The table below lists the band gap, lattice parameter a and density of 18 crystals of space group Pmm2 that contain lead, all calculated with LDA in VASP 6.6.1.

| crystal | band gap (eV) | a (Å) | density (g/cm³) |
|---|---|---|---|
| BaZrSnPbO6 | 3.2 | 5.7841 | 7.8 |
| MgAg4Pt4Pb3 | 0.0 | 5.4013 | 13.8 |
| Mg3Ag4Pt4Pb | 0.0 | 5.1947 | 11.7 |
| Cu3Ag3Pb2 | 0.0 | 4.3849 | 11.4 |
| Ge3SnPb4 | 0.0 | 4.3285 | 7.6 |
| La2Al3Pb | 0.0 | 4.3097 | 6.2 |
| BaZr2PbO6 | 3.3 | 4.1407 | 7.2 |
| SrZr2PbO6 | 3.4 | 4.0776 | 6.8 |
| ZrSnPb2O6 | 2.3 | 4.0738 | 8.7 |
| ZrHfPb2O6 | 2.1 | 4.0736 | 9.3 |
| HfTiPb2O6 | 2.2 | 3.9817 | 9.4 |
| ZrTiPb2O6 | 2.2 | 3.9816 | 8.2 |
| ScNbPb2O6 | 2.2 | 3.9772 | 8.1 |
| TiNbPb2O6 | 0.0 | 3.9754 | 8.6 |
| TiSnPb2O6 | 2.3 | 3.9665 | 8.8 |
| HfTi2Pb3O9 | 1.9 | 3.9430 | 9.1 |
| ZrTi2Pb3O9 | 1.9 | 3.9379 | 8.2 |
| Ti2SnPb3O9 | 2.1 | 3.9336 | 8.6 |

Comparing the band gap with the lattice parameter a across the table, there is no clear pattern.

With LDA, volumes are usually a bit smaller than measured ones, and densities correspondingly a bit high.